Below you will find 7 crystals of space group I-4m2 with their lattice parameter a and band gap, all of them computed with MS-PBEl in VASP 6.6.1.

```json
[
  {"crystal": "MgZn4O5", "a (Å)": 3.262, "band gap (eV)": 1.22},
  {"crystal": "MgZn4Te5", "a (Å)": 4.395, "band gap (eV)": 1.57},
  {"crystal": "TiSiO4", "a (Å)": 3.629, "band gap (eV)": 2.45},
  {"crystal": "ZrTiO4", "a (Å)": 3.916, "band gap (eV)": 2.58},
  {"crystal": "HfTiO4", "a (Å)": 3.905, "band gap (eV)": 2.62},
  {"crystal": "TiSnO4", "a (Å)": 3.895, "band gap (eV)": 2.71},
  {"crystal": "TiGeO4", "a (Å)": 3.741, "band gap (eV)": 2.81}
]
```

The smallest band gap belongs to MgZn4O5, at 1.22 eV. The largest belongs to TiGeO4, at 2.81 eV. Comparing the lattice parameter a with the band gap, there is no clear relation between them for this set of crystals.